Below are 9 crystals of three elements with their band gap and net spin moment per atom. Every value comes from a PBE+U calculation in SIESTA 5.4.2. The crystal structures had been relaxed with PBEsol before these calculations.

| crystal | structure | band gap (eV) | net moment per atom (μB) |
|---|---|---|---|
| Li2MnF4 | Cmmm | 3.82 | 0.71 |
| Li2CrF6 | P4_2/mnm | 1.11 | 0.22 |
| Mg3CoF8 | Cmmm | 3.67 | 0.25 |
| Ni2P2O7 | P2_1/c | 3.46 | 0.36 |
| TiVO4 | Pmn2_1 | 1.17 | 0.17 |
| NaCrO2 | C2/m | 3.08 | 0.00 |
| RbMnF3 | cubic perovskite | 4.35 | 0.00 |
| K2MnF4 | I4/mmm | 3.81 | 0.00 |
| MnCO3 | R-3c | 3.86 | 0.00 |

Nearly the same band gap does not mean the same net spin moment per atom, as Li2MnF4 (3.82 eV, 0.71 μB) and K2MnF4 (3.81 eV, 0.00 μB) show. No clear connection between the band gap and the net spin moment per atom appears among these crystals.